Calculated maximum gap near the Fermi level and maximum atomic spin moment of point defects in crystals that contain nitrogen

In what follows, 17 point defects in crystals that contain nitrogen are compared by their maximum gap near the Fermi level and maximum atomic spin moment, all calculated with HSE06@PBE in GPAW 26.7.0. Prior to the calculations, PBE was used to relax the crystal structures.

| crystal | crystal structure | defect | max. gap near the Fermi level (eV) | max. spin moment of an atom (μB) |
|---|---|---|---|---|
| AlGa3InN5 | Cm | Ga vacancy (site 3 of 3), cell of 29 atoms | 0.7 | 0.24 |
| Al2GaBN4 | Aem2 | N interstitial, cell of 33 atoms | 2.6 | 0.25 |
| NaGe2N3 | Cmc2_1 | Si-doped, cell of 36 atoms | 1.7 | 0.23 |
| Hf3Ge3N8 | R3 | C-doped, cell of 28 atoms | 2.1 | 0.26 |
| AlGa5N6 | Cm | Ga vacancy (site 4 of 5), cell of 35 atoms | 1.3 | 0.23 |
| AlGa2N3 | P3m1 | Al vacancy (site 1 of 2), cell of 35 atoms | 1.4 | 0.25 |
| Mg2SiGeN4 | Pc | N vacancy (site 4 of 4), cell of 31 atoms | 1.9 | 0.14 |
| NaLiSi2Ge2N6 | Cm | 16.7% C | 2.2 | 0.23 |
| AlBN2 | Cm | B interstitial, cell of 33 atoms | 2.0 | 0.09 |
| Li16Nb2N8O | R-3 | S-doped, cell of 27 atoms | 3.1 | 0.26 |
| AlGaInN3 | Cm | In vacancy (site 1 of 2), cell of 23 atoms | 1.3 | 0.27 |
| AlGaB4N6 | P3m1 | N vacancy (site 3 of 6), cell of 47 atoms | 1.6 | 0.08 |
| Ge3N4 | P31c | C-doped, cell of 28 atoms | 2.5 | 0.25 |
| BN | – | 25% C, sheet | 2.7 | 0.18 |
| ZrSi5N8 | I-4 | N interstitial, cell of 29 atoms | 1.7 | 0.15 |
| Si5GeN8 | Pm | O-doped, cell of 28 atoms | 2.5 | 0.22 |
| Si2GeN4 | Pm | N interstitial, cell of 29 atoms | 2.3 | 0.17 |

With 0.27 μB, the In vacancy in AlGaInN3 has the largest maximum atomic spin moment in the table, and the N vacancy in AlGaB4N6 has the smallest, at 0.08 μB. Here the maximum atomic spin moment and the maximum gap near the Fermi level appear to vary independently of each other.